Calculations with MACE at the MACE-MPA-0+D3(BJ) level furnish the minimum optical phonon frequency, maximum zone-centre phonon frequency without LO shift and volume per atom of the 8 crystals of space group P6_3/mmc that contain oxygen collected in the following table.

| crystal | min. optical phonon at Γ (cm⁻¹) | max. phonon at Γ, no LO shift (cm⁻¹) | volume per atom (Å³) |
|---|---|---|---|
| ScAlO3 | 134 | 773 | 10.396 |
| AlInO3 | 93 | 745 | 11.032 |
| GaCuO2 | 48 | 686 | 11.174 |
| GaInO3 | 82 | 632 | 11.801 |
| LuGaO3 | 75 | 684 | 11.920 |
| ScInO3 | 68 | 588 | 12.930 |
| KLiO2 | -29 | 797 | 13.227 |
| Cs3AgO | 23 | 289 | 37.833 |

In most cases, the crystal with the larger volume per atom of a given pair is the one with the lower minimum optical phonon frequency. Compare LuGaO3 with GaCuO2. With 11.920 Å³ against 11.174 Å³, LuGaO3 has a larger volume per atom, yet its minimum optical phonon frequency of 75 cm⁻¹ is higher than the 48 cm⁻¹ of GaCuO2.

As is customary, imaginary phonon frequencies appear in the table as negative numbers. Any such value indicates that the structure in question is not stable as it stands.